## Calculated shear modulus, minimum optical phonon frequency and maximum zone-centre phonon frequency without LO shift for crystals of space group Cmmm that contain oxygen

Below are shear modulus, minimum optical phonon frequency and maximum zone-centre phonon frequency without LO shift of 8 crystals of space group Cmmm that contain oxygen. All values come from PET-OMAD-S calculations run in UPET.

| crystal | shear modulus (GPa) | min. optical phonon at Γ (cm⁻¹) | max. phonon at Γ, no LO shift (cm⁻¹) |
|---|---|---|---|
| Si2GeSnO8 | 143 | 146.7 | 855.76 |
| TaWO4 | 121 | 116.8 | 721.29 |
| Re2MoO9 | 112 | 39.5 | 854.31 |
| TaSbO5 | 55 | -155.8 | 1019.03 |
| W2TeO9 | 104 | -236.7 | 951.93 |
| Ta2MoO8 | 73 | -354.1 | 936.02 |
| BiVO4 | 69 | -376.9 | 655.48 |
| MoTe2O9 | 89 | -416.4 | 849.16 |

In most cases a higher minimum optical phonon frequency comes with a higher shear modulus. The comparison between TaSbO5 and MoTe2O9 breaks the pattern. The minimum optical phonon frequency is -155.8 cm⁻¹ for TaSbO5 and -416.4 cm⁻¹ for MoTe2O9, but the shear modulus of TaSbO5, 55 GPa, is lower than the 89 GPa found for MoTe2O9. Si2GeSnO8 has the highest minimum optical phonon frequency (146.7 cm⁻¹), MoTe2O9 the lowest (-416.4 cm⁻¹).

Imaginary frequencies appear in the table as negative values, and their presence means the structure is not stable in this form.